Crystals that contain lead: band gaps

For 15 crystals that contain lead we calculated the band gaps with evGW0@r2SCAN in VASP, and the results are gathered in the table below. Structure relaxation was done separately with r2SCAN before the calculations shown here. Unlike the other columns, the mean atomic mass comes straight from the formula rather than from the calculations.

```
crystal                    band gap (eV)  mean atomic mass (u)
PbSe2 (Pbcn)                       0.465                121.71
HfSnPb2O6 (P4/mmm)                 2.682                 80.76
SnPbO3 (cubic perovskite)          3.079                 74.78
ZrHfPb2O6 (P4/mmm)                 2.403                 78.01
Pb4TeSO10 (Cm)                     4.175                 71.78
MgSnPbS3 (P3m1)                    0.569                 74.40
PbZrO3 (cubic perovskite)          2.760                 69.28
HfPbO3 (cubic perovskite)          2.965                 86.74
HfTiPb2O6 (P4/mmm)                 2.559                 73.68
ZrPbN2 (R-3m)                      0.287                 81.61
PbTiO3 (cubic perovskite)          3.311                 60.61
MgSnPbSe3 (P3m1)                   0.530                 97.85
Pb2SO5 (C2/m)                      4.800                 65.81
MgSnPbTe3 (P3m1)                   0.422                122.17
ZrTiPb2O6 (P4/mmm)                 2.794                 64.95
```

Pb2SO5 shows the largest band gap in this set, 4.800 eV, and ZrPbN2 the smallest, 0.287 eV. As a rule of thumb for this table, a higher mean atomic mass goes along with a smaller band gap, though not in every case. HfPbO3 and MgSnPbS3 break the pattern: HfPbO3 has the higher mean atomic mass of the two (86.74 u versus 74.40 u), and still its band gap (2.965 eV) is larger than that of MgSnPbS3 (0.569 eV). A clean trend appears in the series MgSnPbS3 0.569 eV, MgSnPbSe3 0.530 eV, MgSnPbTe3 0.422 eV: as one element is exchanged for the next one down its group, the band gap goes down at each step. MgSnPbS3 and HfTiPb2O6 have nearly the same mean atomic mass, 74.40 u and 73.68 u, yet their band gap differs clearly, at 0.569 eV and 2.559 eV.

The calculations cannot confirm that all of these crystals can be produced, and some of them have so far existed only on paper.